**A survey of volume per atom and bulk modulus in crystals of the CsCl type**

The table summarizes MACE-MPA-0 results from MACE for the volume per atom and bulk modulus of 10 crystals of the CsCl type.

| crystal | volume per atom (Å³) | bulk modulus (GPa) |
|---|---|---|
| LaZn | 26.650 | 43.76 |
| AgPb | 24.833 | 44.55 |
| LiMg | 20.313 | 24.21 |
| LiIn | 19.539 | 27.76 |
| MoSb | 18.099 | 170.12 |
| ScCu | 17.342 | 79.35 |
| NbW | 17.053 | 271.15 |
| WMo | 15.840 | 343.42 |
| TiZn | 15.464 | 107.23 |
| AlPd | 14.354 | 149.93 |

The largest volume per atom in the table belongs to LaZn (26.650 Å³), and the smallest to AlPd (14.354 Å³). Looking down the table, the crystals with a higher bulk modulus mostly show a smaller volume per atom. Not every crystal follows this pattern. Compare LaZn and LiMg, whose bulk modulus values are 43.76 GPa and 24.21 GPa, respectively. Although the bulk modulus of LaZn is higher, its volume per atom (26.650 Å³) is larger than that of LiMg (20.313 Å³).